This table reports calculated change in volume per atom and substitution energy for 10 point defects in crystals that contain nickel. All values come from MACE-MPA-0 calculations performed in MACE 0.3.16.

```
crystal    crystal structure                      defect  change in volume (%)  substitution energy (eV)
AlNi               CsCl type  Sc-doped, cell of 32 atoms                 3.494                      2.10
NiSi                    Pnma  Sb-doped, cell of 32 atoms                 2.717                      1.31
Al3NiPtRh               Amm2  Au-doped, cell of 24 atoms                 2.354                      0.83
Ni4W                    I4/m  Pt-doped, cell of 30 atoms                 1.520                     -0.29
Co3NiSi4                  R3  Cu-doped, cell of 32 atoms                 0.520                      1.46
Al2Ni3                P4/mmm  Cu-doped, cell of 40 atoms                 0.284                      0.34
SrNi2Ge             P6_3/mmc  Cu-doped, cell of 32 atoms                 0.101                      0.19
NiSe               NiAs type  Fe-doped, cell of 32 atoms                -0.121                      0.26
Ni5Pt3Si8                 Pm  Fe-doped, cell of 32 atoms                -0.121                     -0.01
CoNi3Si8              P4/mmm  Fe-doped, cell of 48 atoms                -0.244                     -0.10
```

Of all entries, Sc-doped AlNi has the largest change in volume per atom and Fe-doped CoNi3Si8 the smallest change in volume per atom, at 3.494 % and -0.244 % respectively. A positive relation between change in volume per atom and substitution energy is apparent. Crystals whose change in volume per atom is larger generally have a higher substitution energy, though not in every case. One departure from the trend concerns Pt-doped Ni4W and Fe-doped NiSe. With 1.520 % against -0.121 %, Pt-doped Ni4W has the larger change in volume per atom, but its substitution energy (-0.29 eV) is lower than that of Fe-doped NiSe (0.26 eV). The mean change in volume per atom is 2.044 % for the 3 entries that contain aluminium and 0.625 % for all other entries.